## Silicon-doped crystals: calculated distance to the site's neighbours and change in volume per atom

Using PBEsol as implemented in Quantum ESPRESSO 7.5, we computed the distance to the site's neighbours and change in volume per atom of 11 silicon-doped crystals. The table below summarizes these values.

| crystal | crystal structure | defect | mean distance to neighbours (Å) | change in volume (%) |
|---|---|---|---|---|
| CaAl2 | cubic Laves | Si-doped, cell of 24 atoms | 2.7900 | -1.228 |
| Al2In4Sb3P3 | P3m1 | Si-doped, cell of 36 atoms | 2.6177 | 0.127 |
| YSc4N5 | R-3m | Si-doped, cell of 30 atoms | 2.4935 | 4.286 |
| Sc2Al2InN5 | C2/m | Si-doped, cell of 30 atoms | 2.4417 | 6.160 |
| AlGaAsP | P3m1 | Si-doped, cell of 36 atoms | 2.3976 | -0.083 |
| AlBN2 | P-4m2 | Si-doped, cell of 32 atoms | 2.0164 | 5.666 |
| BP | zinc blende | Si-doped, cell of 54 atoms | 2.0066 | 0.276 |
| B6As | R-3m | Si-doped, cell of 28 atoms | 1.9910 | -0.047 |
| Al3GaO6 | R3 | Si-doped, cell of 40 atoms | 1.8237 | 1.104 |
| In5BP2N4 | P3m1 | Si-doped, cell of 36 atoms | 1.7933 | -1.979 |
| Al5BN6 | R3 | Si-doped, cell of 48 atoms | 1.7747 | 2.060 |

The largest distance to the site's neighbours in the table belongs to Si-doped CaAl2 (2.7900 Å), and the smallest belongs to Si-doped Al5BN6 (1.7747 Å). Across these crystals, knowing the distance to the site's neighbours says little about the change in volume per atom. For the 5 crystals that contain boron, the mean distance to the site's neighbours comes to 1.9164 Å, against 2.4274 Å for all others. Si-doped In5BP2N4 and Si-doped Al5BN6 have nearly the same distance to the site's neighbours (1.7933 Å and 1.7747 Å), but their change in volume per atom differs clearly, at -1.979 % and 2.060 %.